**Maximum atomic spin moment and density of states near the Fermi level of films with (101) faces: calculated values**

The maximum atomic spin moment and density of states near the Fermi level of 10 films with (101) faces were obtained from r2SCAN calculations performed with the unnamed code and are collected in the table. The calculations were based on structures relaxed in advance with PBEsol.

| crystal | crystal structure | film | max. spin moment of an atom (μB) | DOS within 0.2 eV of the Fermi level (states/eV per atom) |
|---|---|---|---|---|
| Co5Si3Ge2(101) | P4/mmm | 10.8 Å | 1.229 | 0.44 |
| KFe2As2(101) | I4/mmm | 7.1 Å | 2.409 | 0.61 |
| Fe2B(101) | I4/mcm | 8.0 Å | 2.684 | 0.43 |
| Fe3Ni5Ru2(101) | – | 10 Å, Ru at the surface | 3.014 | 0.63 |
| BaMn2P2(101) | I4/mmm | 3.6 Å | 3.016 | 0.57 |
| FeNi(101) | P4/mmm | 10.1 Å | 3.068 | 0.68 |
| Ba3Mn6As2P4(101) | – | 11 Å, As at the surface | 3.123 | 0.50 |
| Ba3Mn6Sb2P4(101) | – | 11 Å, Sb at the surface | 3.160 | 0.59 |
| BaCr2As2(101) | I4/mmm | 3.8 Å | 3.384 | 0.24 |
| EuFe2As2(101) | I4/mmm | 11.0 Å | 6.724 | 0.88 |

- The maximum atomic spin moment ranges from 1.229 μB for Co5Si3Ge2(101) to 6.724 μB for EuFe2As2(101).
- For the crystals listed, the density of states near the Fermi level does not follow the maximum atomic spin moment in any evident way.
- Averaged over the 4 crystals that contain arsenic, the maximum atomic spin moment is 3.910 μB. For the remaining crystals, the average is 2.695 μB.